Tabulated electron affinity and band gap of films with (11-20) faces

For 7 films with (11-20) faces, the electron affinity and band gap were calculated with r2SCAN in GPAW. The results are given in the following table. Prior to these calculations, all structures were relaxed with PBE.

```
crystal         crystal structure             film  electron affinity (eV)  band gap (eV)
Zn2SeS(11-20)                P3m1            5.9 Å                     3.4          2.947
MgCdTe2(11-20)               P3m1            9.3 Å                     3.5          2.453
GaAlP2(11-20)                P3m1            9.7 Å                     3.9          1.976
LiBC(11-20)              P6_3/mmc            8.2 Å                     3.2          1.469
SiGe(11-20)                 P-3m1  9.9 Å, H-capped                     3.4          1.355
Li3P(11-20)              P6_3/mmc            4.2 Å                     2.1          1.080
Al2BiAs(11-20)                R3m            8.6 Å                     3.9          0.986
```

Of the crystals in the table, Zn2SeS(11-20) has the largest band gap, at 2.947 eV, and Al2BiAs(11-20) has the smallest, at 0.986 eV. Comparing band gap with electron affinity across the table does not reveal a consistent trend.